Calculations with PBEsol in VASP gave maximum zone-centre phonon frequency without LO shift and effective electron mass for 15 crystals of three elements. The results are listed below.

```
crystal                max. phonon at Γ, no LO shift (cm⁻¹)  electron mass (mₑ)
YHF2 (P4/mmm)                                          1369                 1.8
CrAgS2 (R3m)                                            379                 0.6
Na7AgO4 (R-3m)                                          507                 0.5
YGaN2 (I4_1/amd)                                        632                 0.4
K2ZnO2 (Immm)                                           502                 0.4
NaAgCl2 (R-3m)                                          186                 0.3
TaIrSn (half-Heusler)                                   198                 0.3
MgSb2O6 (P4_2/mnm)                                      775                 0.3
AgBiS2 (R-3m)                                           251                 0.3
Mg2TeSe (Pmn2_1)                                        293                 0.2
InBN2 (R3m)                                            1152                 0.2
Ge3PbO8 (C2/m)                                          760                 0.2
KMgAs (P4/nmm)                                          295                 0.1
Na2Cd3Te4 (P-43m)                                       228                 0.1
Ga2InN3 (P3m1)                                          693                 0.1
```

Here the maximum zone-centre phonon frequency without LO shift says little about the effective electron mass. No clear trend is seen. The maximum zone-centre phonon frequency without LO shift is highest for YHF2 (1369 cm⁻¹) and lowest for NaAgCl2 (186 cm⁻¹).